This table holds calculated ionisation energy and electron affinity for 8 single layers. The method is rVV10, and the program is Quantum ESPRESSO. Structural relaxation used a different method, PBE.

\begin{tabular}{lrr}
\hline
crystal & ionisation energy (eV) & electron affinity (eV) \\
\hline
ZrTiPt2S8 & 6.14 & 5.5 \\
MoTeSe & 5.14 & 4.0 \\
CaCdH4O4 & 4.77 & 2.0 \\
ZrHf2TiS8 & 6.40 & 5.7 \\
HfSnS4 & 6.71 & 6.4 \\
TiSnS4 & 6.51 & 6.5 \\
CaHgH4O4 & 4.53 & 2.8 \\
ZrSnS4 & 6.68 & 6.4 \\
\hline
\end{tabular}

Electron affinity ranges from 2.0 eV for CaCdH4O4 to 6.5 eV for TiSnS4. Crystals with a larger electron affinity mostly have a higher ionisation energy as well. Compare TiSnS4 with HfSnS4. With 6.5 eV, TiSnS4 has the larger electron affinity (against 6.4 eV), yet its ionisation energy of 6.51 eV is lower than the 6.71 eV of HfSnS4. The 5 crystals that contain sulfur have a mean electron affinity of 6.1 eV. The others average 2.9 eV.